Here 18 point defects in crystals that contain oxygen are listed with change in volume per atom and distance to the site's neighbours. These values were calculated in SevenNet 0.13.0 with SevenNet-l3i5+D3(BJ).

```
crystal,crystal structure,defect,change in volume (%),mean distance to neighbours (Å)
Ba2ScTaO6,Amm2,16.7% P,15.433,2.38
Y2Ti2O7,Fd-3m,"S-doped, cell of 44 atoms",5.183,2.48
Ba2TiSnO6,Fm-3m,"Bi-doped, cell of 40 atoms",3.989,2.14
ScAlGaInO6,R3,"Hg-doped, cell of 40 atoms",3.927,2.28
Ca3PbO,Pm-3m,"P-doped, cell of 35 atoms",3.433,2.64
K2CaC2O6,R-3m,12.5% Al,3.046,1.69
GaInCu2O4,Pnnm,6.25% Cl,2.450,2.46
SiO2,P1,"Sn-doped, cell of 48 atoms",2.209,1.94
ZrHfGe2O8,I-4m2,"Sb-doped, cell of 36 atoms",2.156,1.91
PbO2,P4_2/mnm,"N-doped, cell of 24 atoms",1.207,2.21
YClO,P4/nmm,"N-doped, cell of 24 atoms",0.855,2.24
MgCdSn2O6,R3,"Sb-doped, cell of 40 atoms",0.318,2.04
ScInCu2O4,P-3m1,6.25% N,0.269,1.81
Mg3Nb6O11,P-3m1,"W-doped, cell of 40 atoms",-0.088,2.19
Ba2ZrHfO6,P4/mmm,25% K,-0.270,3.01
TiSnO4,Cmmm,"V-doped, cell of 24 atoms",-0.443,1.98
CdH2O2,P-3m1,25% Ag,-0.486,2.35
Zn3CdO4,Pm,"Cu-doped, cell of 32 atoms",-2.322,1.99
```

No clear link between the change in volume per atom and the distance to the site's neighbours appears in these data.